# Exercise: shear modulus and longitudinal speed of sound for a set of crystals that contain niobium

For this exercise, the shear modulus and longitudinal speed of sound of 9 crystals that contain niobium were calculated with RPBE, using SIESTA 5.4.2, and collected in the table below.

```
crystal             shear modulus (GPa)  longitudinal speed of sound (km/s)
Ba2NbAlO6 (Fm-3m)                 91.32                                6.62
TaNbAg2O6 (R3)                    32.46                                4.66
Na2TaNbO6 (P4/mmm)               106.10                                7.74
TiNbCl6 (Fm-3m)                   25.74                                5.72
NbGe2Sn (P-4m2)                    6.25                                3.44
TaNbC2 (P4/mmm)                  195.27                                7.23
HfNbCl6 (Fm-3m)                   25.39                                5.08
Cs2TaNbO6 (P4/mmm)               108.35                                6.37
HfNbC2 (P4/mmm)                  191.77                                7.14
```

When the crystals were compared by longitudinal speed of sound and by shear modulus, a higher longitudinal speed of sound was mostly matched by a higher shear modulus. For Na2TaNbO6 compared with HfNbC2, the tendency was reversed. The longitudinal speed of sound was 7.74 km/s against 7.14 km/s, while the shear modulus was 106.10 GPa against 191.77 GPa, so Na2TaNbO6 had the higher longitudinal speed of sound and still the lower shear modulus.